## Volume per atom and band gap of crystals that contain oxygen

The following volume per atom and band gap values were obtained from VASP 6.6.1 calculations with rSCAN. The set comprised 14 crystals that contain oxygen.

| crystal | volume per atom (Å³) | band gap (eV) |
|---|---|---|
| BeO (P4_2/mnm) | 7.08 | 8.118 |
| CoO (rock salt) | 9.27 | 0.000 |
| Zr2TiO6 (P-3m1) | 10.38 | 2.334 |
| HfO2 (P4_2/nmc) | 10.89 | 5.285 |
| CrAgO2 (R-3m) | 11.97 | 1.305 |
| HfTiO4 (I-4m2) | 12.60 | 2.652 |
| Lu2O3 (P-3m1) | 12.75 | 4.489 |
| BaTiO3 (R3m) | 13.09 | 2.756 |
| LaAgO3 (cubic perovskite) | 13.33 | 0.000 |
| LaLuO3 (P3m1) | 14.36 | 4.637 |
| LaInO3 (P3m1) | 14.47 | 2.000 |
| TaNbO5 (Cmcm) | 18.79 | 1.729 |
| Cs2CO3 (P6_3/mcm) | 20.39 | 3.764 |
| BaO (rock salt) | 21.20 | 2.347 |

The band gap and the volume per atom appeared unrelated for this set. Zr2TiO6 and BaO had nearly the same band gap (2.334 eV and 2.347 eV) but clearly different volume per atom: 10.38 Å³ against 21.20 Å³.